# Films with (0001) faces: electron affinity, ionisation energy and minimum direct gap from calculations

The table below lists 8 films with (0001) faces with their electron affinity, ionisation energy and minimum direct gap. All of these values come from HSE06@PBE calculations run in GPAW 26.7.0. One thing to keep in mind is that the structures were relaxed with LDA before these calculations were done.

```
crystal           crystal structure                    film  electron affinity (eV)  ionisation energy (eV)  minimum direct gap (eV)
Si15Sb2N18(0001)                  –  7 Å, Sb at the surface                   3.371                     5.7                    2.402
Ag3AuS2(0001)                   R32                  11.0 Å                   4.538                     6.3                    1.792
In2S3(0001)                    R-3c                   5.8 Å                   4.100                     6.5                    2.372
Si3N4(0001)                  P6_3/m                   7.2 Å                   3.315                     6.6                    3.321
GaInO3(0001)                    R-3                   9.3 Å                   3.945                     7.5                    3.591
In2O3(0001)                    R-3c                   9.6 Å                   4.563                     7.6                    2.989
Al2O3(0001)                    R-3c                  12.9 Å                   1.260                     7.7                    6.445
LiNbO3(0001)                      –  9 Å, Li at the surface                   1.869                     7.9                    6.025
```

As a rough pattern, crystals with a larger minimum direct gap also tend to have a higher ionisation energy, though not every pair follows it. One pair that breaks the pattern is Si15Sb2N18(0001) and Ag3AuS2(0001). The minimum direct gap of Si15Sb2N18(0001) is 2.402 eV and that of Ag3AuS2(0001) is 1.792 eV, yet the ionisation energy of Si15Sb2N18(0001), 5.7 eV, is lower than the 6.3 eV of Ag3AuS2(0001). If you scan the minimum direct gap column, the top value belongs to Al2O3(0001) with 6.445 eV and the bottom value to Ag3AuS2(0001) with 1.792 eV. For the 4 crystals that contain oxygen, the minimum direct gap averages 4.763 eV, compared with 2.472 eV for the remaining ones.